Calculated density of states near the Fermi level, volume per atom and band gap of crystals of three elements

The density of states near the Fermi level, volume per atom and band gap given here for 7 crystals of three elements were calculated, with LDA as the method and ABINIT as the code. The mean atomic mass is listed for reference and follows from the formula, not from any calculation.

\begin{tabular}{lrrrr}
\hline
crystal & DOS within 0.2 eV of the Fermi level (states/eV per atom) & volume per atom (Å³) & band gap (eV) & mean atomic mass (u) \\
\hline
Ta2MoN3 (P-6m2) & 0.4 & 10.2 & 0.000 & 83.31 \\
TiTaC2 (R-3m) & 0.3 & 10.2 & 0.000 & 63.21 \\
TaNbC2 (R-3m) & 0.3 & 10.8 & 0.000 & 74.47 \\
Ga2CO (P-6m2) & 0.1 & 11.2 & 0.000 & 41.86 \\
ZrHfC2 (P-6m2) & 0.1 & 12.2 & 0.000 & 73.43 \\
LiInO (P4/mmm) & 0.1 & 12.6 & 0.000 & 45.92 \\
In3BSb4 (P-43m) & 0.1 & 28.8 & 0.000 & 105.29 \\
\hline
\end{tabular}

The mean volume per atom is 11.1 Å³ among the 4 crystals that contain carbon and 17.2 Å³ among all others. In most cases, the crystal with the larger volume per atom has the lower density of states near the Fermi level. The densities here come from LDA, which usually gives volumes slightly smaller than measured and therefore densities slightly too high.